### Densities for a set of crystals of space group Pm-3m

For 11 crystals of space group Pm-3m, densities were calculated with PBE+SOC using the unnamed plane-wave code. The results are given below. Mean atomic mass is given for reference and is fixed by the formula of each crystal.

```
crystal	mean atomic mass (u)	density (g/cm³)
Pb	207.20	9.89
As	74.92	6.12
Ag	107.87	8.60
Sb	121.76	6.72
Ge	72.63	6.06
Sn	118.71	6.69
Bi	208.98	9.57
Au	196.97	15.94
Ga	69.72	5.74
Eu	151.96	5.92
Te	127.60	6.42
```

Where the mean atomic mass is higher, the density is usually higher too. Eu and Ag do not follow this tendency. Eu has the higher mean atomic mass (151.96 u against 107.87 u), but its density is lower (5.92 g/cm³ against 8.60 g/cm³). The lower density of Eu compared with Ag comes from the volume per atom alone. It is 42.6 Å³ in Eu and 20.8 Å³ in Ag, which more than compensates for the heavier atoms of Eu. The comparison of Bi with Au runs against the tendency too: mean atomic mass is 208.98 u for Bi and 196.97 u for Au, so Bi has the higher mean atomic mass, but density is 9.57 g/cm³ for Bi and 15.94 g/cm³ for Au, which makes it lower for Bi. Its heavier atoms would make Bi denser than Au if both packed equally tightly. They do not: the volume per atom of Bi is 36.3 Å³, that of Au 20.5 Å³, and this is what makes Bi the less dense crystal. Au has the highest density, at 15.94 g/cm³. Ga has the lowest, at 5.74 g/cm³.